We calculated electron affinity, minimum direct gap and ionisation energy for 9 films with (0001) faces with HSEsol. VASP 6.6.1 was used for all runs. The results are listed below. The geometries used here come from a prior PBEsol relaxation.

| crystal | crystal structure | film | electron affinity (eV) | minimum direct gap (eV) | ionisation energy (eV) |
|---|---|---|---|---|---|
| SrCd2As2(0001) | P-3m1 | 7.3 Å | 3.6 | 1.0 | 4.582 |
| Ge(0001) | P6_3/mmc | 6.6 Å, H-capped | 3.6 | 1.4 | 5.030 |
| Te(0001) | P3_121 | 11.9 Å | 5.1 | 0.8 | 5.499 |
| Si3N4(0001) | P6_3/m | 7.3 Å | 3.5 | 3.2 | 6.675 |
| Sn3N4(0001) | P6_3/m | 3.4 Å | 4.7 | 2.4 | 6.928 |
| MgGeO3(0001) | R-3 | 13.8 Å | 1.6 | 5.6 | 7.144 |
| Al2O3(0001) | R-3c | 6.5 Å | 1.6 | 6.8 | 8.428 |
| SnO2(0001) | P3_221 | 10.4 Å | 5.3 | 3.3 | 8.628 |
| SiO2(0001) | P3_121 | 10.9 Å | 4.3 | 5.4 | 9.649 |

In most cases, the crystal with the higher ionisation energy also has the larger minimum direct gap. Compare SnO2(0001) with MgGeO3(0001). The ionisation energy is 8.628 eV for SnO2(0001) and 7.144 eV for MgGeO3(0001). The minimum direct gap is 3.3 eV for SnO2(0001) and 5.6 eV for MgGeO3(0001), so SnO2(0001) has the smaller minimum direct gap despite its higher ionisation energy. Of all crystals listed, Al2O3(0001) has the largest minimum direct gap (6.8 eV) and Te(0001) the smallest (0.8 eV). Of the crystals listed, 4 contain oxygen. Their mean minimum direct gap is 5.3 eV, against 1.8 eV for the others.